**Results for crystals that contain manganese (maximum atomic spin moments)**

For this table I ran VASP with MS2 on 18 crystals that contain manganese and took their maximum atomic spin moments from the output. Before these calculations I had relaxed the crystal structures with PBE. The mean atomic mass I list is simply worked out from the formula of each crystal.

```
crystal     structure  max. spin moment of an atom (μB)  mean atomic mass (u)
MnFe2            Cmmm                             2.396                    56
SrMnFeAsO6         R3                             2.547                    37
Mn5Si3       P6_3/mcm                             3.124                    45
MnFe2Pt9       P4/mmm                             3.999                   160
MnAs2O6         P-31m                             4.590                    33
MnIn4Au          I422                             3.736                   119
MnFe2Ni9       P4/mmm                             3.635                    58
MnMoN2          P-6m2                             2.965                    45
Mn2In8CuAu       P422                             3.662                   107
MnHI         P6_3/mmc                             4.469                    61
Mn3FeP4            Pm                             1.827                    43
Mg4MnO5          R-3m                             4.482                    23
MnTe        NiAs type                             4.045                    91
Na2Mn2AsP        P4mm                             3.742                    44
MnIr3N          Pm-3m                             4.156                   129
MnFe2Ni          Pmmm                             3.344                    56
Mn5Sn3       P6_3/mcm                             3.577                    79
MnFe2Co          Pmmm                             3.033                    56
```

I can't find any clear relation between maximum atomic spin moment and mean atomic mass in this table. For the 7 crystals that contain iron I get a mean maximum atomic spin moment of 2.969 μB, against 3.868 μB for all the others.